For 20 films that contain selenium, we calculated the electron affinity and surface energy with PBEsol, using the unnamed plane-wave code. The results are collected in the table below.

```
crystal            crystal structure    film  electron affinity (eV)  surface energy (J/m²)
GaInAg2Se4(100)                  I-4  15.0 Å                    5.29                    0.6
MgZn4Se4S(11-20)                 R3m   6.0 Å                    3.61                    0.5
Zn4SeS3(11-20)                  P3m1   9.6 Å                    3.59                    0.4
Ge3TeSeS(11-20)                 P3m1   5.9 Å                    4.27                    0.4
GeSnSeS(11-20)                   R3m   6.0 Å                    4.08                    0.4
Ga2HgSe2(010)                   C2/m   3.7 Å                    3.79                    0.4
InCuSe2(110)                   I-42d   4.1 Å                    4.03                    0.4
Zn4CdTeSe4(010)                 Imm2   8.2 Å                    3.91                    0.4
Be4CdSe2S3(11-20)                R3m   3.6 Å                    3.15                    0.4
Zn2BeSe2S(11-20)                P3m1   9.5 Å                    3.53                    0.3
Pb2SeS(110)                     P4mm   9.2 Å                    3.74                    0.3
NaLiAl2Se4(110)               C222_1  13.2 Å                    3.11                    0.3
CdPbSeS(11-20)                   R3m   8.3 Å                    3.64                    0.3
ZnCdSe2(11-20)                  P3m1  10.3 Å                    4.16                    0.3
Zn5Te2Se2S(11-20)                R3m   4.1 Å                    3.15                    0.3
ZnCdHg4Se6(010)                   Cm   6.4 Å                    4.46                    0.2
Hg3SeS2(010)                      Cm  12.6 Å                    5.04                    0.2
ZnHg4Te4Se(11-20)                R3m   9.0 Å                    4.29                    0.2
Ag2SiSe3(100)                 Cmc2_1   6.0 Å                    3.94                    0.2
Cu4SeO(110)                    P-43m  13.2 Å                    4.77                    0.1
```

For these crystals, knowing the surface energy says little about the electron affinity. The electron affinity ranges from 3.11 eV for NaLiAl2Se4(110) to 5.29 eV for GaInAg2Se4(100).